## Mean nearest-neighbour distance and density of crystals that contain tin

Below are 14 crystals that contain tin. We calculated their mean nearest-neighbour distance and density with MACE-MPA-0, using MACE. Keep in mind that some of these crystals exist only on paper. Calculations like these cannot tell whether all of them can be made.

| crystal | mean nearest-neighbour distance (Å) | density (g/cm³) |
|---|---|---|
| LaSn4 (Cmcm) | 3.184 | 7.3 |
| GeSn3Pb4 (P-43m) | 2.842 | 7.0 |
| CdSnSe2 (P-4m2) | 2.769 | 4.7 |
| Na2SnCl6 (Fm-3m) | 2.699 | 2.5 |
| Mg2SnP2 (P-4m2) | 2.691 | 3.6 |
| Sn5C (P3m1) | 2.536 | 5.8 |
| SiGe2Sn (P6_3mc) | 2.483 | 4.7 |
| Si3Ge4Sn (P-43m) | 2.451 | 4.4 |
| CdCu2SnSe3S (Cm) | 2.419 | 5.3 |
| Ba4SrSn5O15 (P4/mmm) | 2.251 | 6.7 |
| TaSnC2 (P-4m2) | 2.129 | 8.6 |
| Zn2SnO4 (Pbam) | 1.981 | 6.1 |
| GeSnO4 (Cmmm) | 1.950 | 6.3 |
| Cu4SiSnO8 (I-4) | 1.836 | 5.0 |

Knowing the density of a crystal in this table does not help you guess its mean nearest-neighbour distance. The mean nearest-neighbour distance is largest for LaSn4 (3.184 Å) and smallest for Cu4SiSnO8 (1.836 Å).